Every value in the table below is a calculated one: CP2K 2026.2 was used with PBE+D3(BJ) to obtain the density of states at the Fermi level and volume per atom of 8 crystals that contain copper.

| crystal | structure | DOS at the Fermi level (states/eV per atom) | volume per atom (Å³) |
|---|---|---|---|
| ZnAlCuBi2 | Pmmm | 0.49 | 23.032 |
| ZnAlCuAs2 | Pmmm | 0.47 | 19.070 |
| Al3Cu | I4/mmm | 0.33 | 14.517 |
| Ba2CuTe3 | P-6 | 1.47 | 47.477 |
| ZnAlCuP2 | Pmmm | 0.40 | 17.408 |
| Mg4CuO5 | I4/m | 0.43 | 9.625 |
| Ba2CuSe3 | P-6 | 1.57 | 38.728 |
| Ba2CuS3 | P-6 | 1.63 | 34.057 |

The density of states at the Fermi level follows the volume per atom fairly well here. In most pairs of crystals, the one with the larger volume per atom also has the higher density of states at the Fermi level. Look at Ba2CuTe3 and Ba2CuS3 to see that the rule is not strict: Ba2CuTe3 has a larger volume per atom (47.477 Å³ against 34.057 Å³), but a lower density of states at the Fermi level (1.47 states/eV per atom against 1.63 states/eV per atom). The volume per atom is largest for Ba2CuTe3 (47.477 Å³) and smallest for Mg4CuO5 (9.625 Å³). The series Ba2CuS3 34.057 Å³, Ba2CuSe3 38.728 Å³, Ba2CuTe3 47.477 Å³ shows a group trend: as the element that changes moves down its group, the volume per atom grows step by step. It helps to split the table in two. Of the crystals, 3 contain barium, and their mean volume per atom is 40.087 Å³, whereas the other crystals have a mean of 16.730 Å³.